## Calculated work function, density of states near the Fermi level and surface energy of films that contain silicon

The values in the table are not measured but calculated: work function, density of states near the Fermi level and surface energy for 15 films that contain silicon, obtained with PBEsol in GPAW.

```
crystal             crystal structure    film  work function (eV)  DOS within 0.2 eV of the Fermi level (states/eV per atom)  surface energy (J/m²)
TiPdSi2(010)                   Pmn2_1  17.2 Å                4.69                                                       0.51                    1.0
Si6GeC(010)                        Cm   9.1 Å                4.89                                                       0.28                    1.2
TiMoSi3Ge(100)                     C2   4.1 Å                4.67                                                       0.51                    1.8
TiVSi2Ge2(100)                     C2   6.3 Å                4.32                                                       0.70                    1.8
Co2NiSi6(11-20)                 P-3m1   5.7 Å                4.92                                                       0.54                    1.9
TaSiC2(11-20)                  P6_3mc   4.8 Å                4.26                                                       0.31                    2.0
YNi2Si2(100)                   I4/mmm   7.8 Å                4.25                                                       0.65                    2.0
HfTiSi2(010)                   P2_1/m   5.5 Å                4.01                                                       0.52                    2.1
Co2NiMo2Si4(11-20)               P3m1   3.7 Å                4.63                                                       0.80                    2.1
PdPtSi2(010)                   Pmc2_1   6.0 Å                4.92                                                       0.52                    2.2
VSi2(0001)                     P6_422   4.2 Å                4.38                                                       0.79                    2.3
TiSi(100)                        Pnma  12.9 Å                2.97                                                       0.53                    2.6
TiNiSi(010)                      Pnma   7.3 Å                4.52                                                       1.04                    2.8
ZrTaIr2Si2(100)                Pmn2_1   5.8 Å                4.62                                                       0.87                    2.9
Ta2V3Si(10-10)               P6_3/mmc  12.7 Å                4.37                                                       1.05                    3.1
```

If we order the crystals by surface energy, the density of states near the Fermi level mostly increases along the list as well. Check HfTiSi2(010) and TiVSi2Ge2(100) for yourself. HfTiSi2(010) has the higher surface energy (2.1 J/m², against 1.8 J/m² for TiVSi2Ge2(100)), yet its density of states near the Fermi level (0.52 states/eV per atom) is lower than that of TiVSi2Ge2(100) (0.70 states/eV per atom). The trend also fails for PdPtSi2(010) and YNi2Si2(100): PdPtSi2(010) has the higher surface energy of the two (2.2 J/m² against 2.0 J/m²), but its density of states near the Fermi level is lower, 0.52 states/eV per atom compared with 0.65 states/eV per atom for YNi2Si2(100). If we separate the 3 crystals that contain tantalum from the rest, the mean surface energy is 2.7 J/m² for the first group and 2.0 J/m² for the second. Looking down the surface energy column, the largest value belongs to Ta2V3Si(10-10) (3.1 J/m²) and the smallest to TiPdSi2(010) (1.0 J/m²).